Computed band gap and Poisson's ratio of some crystals that contain oxygen

Here we compare 15 crystals that contain oxygen by their band gap and Poisson's ratio. The values are not measured but calculated, with PBEsol in the unnamed code.

```
crystal     structure  band gap (eV)  Poisson's ratio
Mg3ZnGe2O8       R-3m            2.3             0.27
ScAlO3            R3c            4.8             0.27
ZrTiSnPbO6        R3m            2.0             0.35
LaLu2YO6           Pm            3.5             0.36
ZrHfO4         P2_1/c            3.7             0.30
SrW2O6           C2/m            1.3             0.31
ZrGeO4         Pmn2_1            2.0             0.29
Mg4Bi2O        I4/mmm            0.0             0.31
SrAgO2         P4/mmm            0.0             0.29
Sn9Pb3O16        C222            0.3             0.37
Be4Te3O         P-43m            0.0             0.25
Mg2Sc6O         Fm-3m            0.0             0.23
IrRuO4         I4_1md            0.0             0.34
Ba8Sb4H2O      I4/mmm            0.5             0.25
WTeO6             R32            1.7             0.05
```

Ordering the crystals by band gap does not bring any evident order to their Poisson's ratio. The Poisson's ratio ranges from 0.05 for WTeO6 to 0.37 for Sn9Pb3O16. It should be borne in mind that such calculations say nothing about whether each of these crystals can be prepared. Some are known only on paper.